# Calculated maximum atomic spin moment and volume per atom of crystals that contain chromium

Table contents: maximum atomic spin moment and volume per atom of 15 crystals that contain chromium, from PBE+U calculations performed with VASP 6.6.1. Mean atomic masses are derived from the formulae and do not result from the calculations.

```
crystal     structure  mean atomic mass (u)  max. spin moment of an atom (μB)  volume per atom (Å³)
CrTl3O3         I-43m                101.88                              2.89                  27.1
Sr3CrIrO6        R-3c                 54.82                              3.00                  13.8
CrAg2O3          Pnna                 52.62                              2.91                  12.6
CrGePbO5         C2/c                 51.48                              2.65                  13.0
CrInAg2F7        Imma                 46.87                              3.66                  15.7
Cr2AgReO8         I-4                 43.84                              3.73                  12.5
SrCrAgF6        P-31c                 40.16                              2.92                  16.2
ZnCrAgF6       P4_2nm                 37.69                              2.93                  13.7
CrFeTeO6       P4_2nm                 36.83                              4.32                  11.1
Sr4VCr6O16       Imm2                 35.90                              2.88                  17.4
Sr2CrCuF9        P2_1                 35.52                              2.90                  14.3
Li5CrAg3O6     P6_3cm                 33.75                              1.99                  11.8
NaCr11O17         R3m                 29.89                              3.58                  12.9
Li3Cr3NiO8       R-3m                 24.23                              2.92                   9.6
Ca2CrP2O9      P2_1/m                 24.15                              2.24                  12.3
```

The data give no consistent trend linking mean atomic mass to maximum atomic spin moment. CrTl3O3 and CrAg2O3 have nearly equal maximum atomic spin moment (2.89 μB and 2.91 μB) but clearly different mean atomic mass (101.88 u and 52.62 u). The largest maximum atomic spin moment is found for CrFeTeO6, the smallest maximum atomic spin moment for Li5CrAg3O6. These calculations do not establish whether all of these crystals can be synthesised. Some are known only as computed structures.